**A table of mean nearest-neighbour distance, minimum optical phonon frequency and maximum zone-centre phonon frequency without LO shift for crystals of four elements**

Below you will find 16 crystals of four elements, together with their mean nearest-neighbour distance, minimum optical phonon frequency and maximum zone-centre phonon frequency without LO shift. These numbers were calculated using VASP and r2SCAN. The mean atomic mass in the table is not a result of the calculations. It follows directly from the chemical formula.

```
crystal	structure	mean nearest-neighbour distance (Å)	min. optical phonon at Γ (cm⁻¹)	max. phonon at Γ, no LO shift (cm⁻¹)	mean atomic mass (u)
CdSiSbN	P3m1	2.075	69.8	882	69
Al2InCuO4	P-6m2	1.941	60.3	813	37
AlInCu2O4	P-3m1	1.902	51.1	766	42
BaHf2PbO6	Pmm2	2.188	36.9	744	80
ZrNbCN	P4/mmm	2.261	197.1	575	53
AlAgSeS	R3m	2.317	44.0	548	61
ScGaCdC2	P-4m2	2.333	-103.4	474	50
Ca2Sc2As2C	P-6m2	2.602	76.4	388	47
ScCuTeS	Pmm2	2.460	74.5	379	67
Ga4SbAsP2	R3m	2.410	40.1	369	67
AlInSbAs	Pmm2	2.590	63.2	329	85
In3SbAsP	P3m1	2.637	34.9	304	95
Ga2InSbAs2	P3m1	2.549	35.6	245	88
ZrInFeCo	F-43m	2.692	199.7	235	80
CdAg2SnTe4	I-42m	2.791	27.8	182	120
CdHgTeSe	P3m1	2.722	21.2	172	130
```

As a rule, crystals with a larger mean nearest-neighbour distance have a lower maximum zone-centre phonon frequency without LO shift, though there are exceptions. Not every pair follows this. The maximum zone-centre phonon frequency without LO shift of CdSiSbN (882 cm⁻¹) is higher than that of AlInCu2O4 (766 cm⁻¹), even though CdSiSbN has a larger mean nearest-neighbour distance, 2.075 Å against 1.902 Å.

When a phonon frequency in this table is negative, it should be read as imaginary. A beginner can take this as a simple rule: an imaginary frequency means the structure is not stable in the form shown. These results do not show whether each crystal can be made in practice, and some of them are known only on paper.